This table gives the minimum direct gaps of 6 crystals of three elements. The figures were calculated, using LDA within SIESTA. The crystal structures had been relaxed beforehand with a different method, r2SCAN+D3(BJ). Bear in mind that the mean atomic mass is a property of the formula alone and not an output of the calculations.

```
crystal    structure  mean atomic mass (u)  minimum direct gap (eV)
In2SeS           R3m                  85.2                     0.41
HfSeS             Cm                  96.5                     0.58
Pt2Sn3S10       C2/m                  71.1                     1.39
W2Se3S          C2/m                 106.1                     1.47
WSeS            C2/m                  98.3                     1.56
GaB3N4          Imm2                  19.8                     2.19
```

The minimum direct gap ranges from 0.41 eV for In2SeS up to 2.19 eV for GaB3N4. In this table there is no clear relation between the minimum direct gap and the mean atomic mass.